Sheets that contain selenium: work function and density of states near the Fermi level

The table lists the work function and density of states near the Fermi level of 7 sheets that contain selenium, calculated with LDA in CP2K 2026.2. The calculations start from structures that had already been relaxed with PBE+D3(BJ).

```
crystal            form  work function (eV)  DOS within 0.2 eV of the Fermi level (states/eV per atom)
MgSe3N         2 layers               5.553                                                      0.180
TiSnSe3S       3 layers               5.901                                                      0.232
TiSe2      single layer               5.480                                                      0.307
GaSbTeSe2  single layer               5.399                                                      0.320
VSnSe4     single layer               5.592                                                      0.496
VTeSe          2 layers               5.134                                                      0.648
NiSe           2 layers               4.818                                                      1.241
```

Crystals with a higher density of states near the Fermi level tend to have a smaller work function. One counterexample is VSnSe4, whose density of states near the Fermi level of 0.496 states/eV per atom is higher than that of TiSe2 (0.307 states/eV per atom), although its work function, 5.592 eV, is larger than the 5.480 eV of TiSe2. Of the crystals in the table, TiSnSe3S has the largest work function at 5.901 eV, and NiSe has the smallest, at 4.818 eV.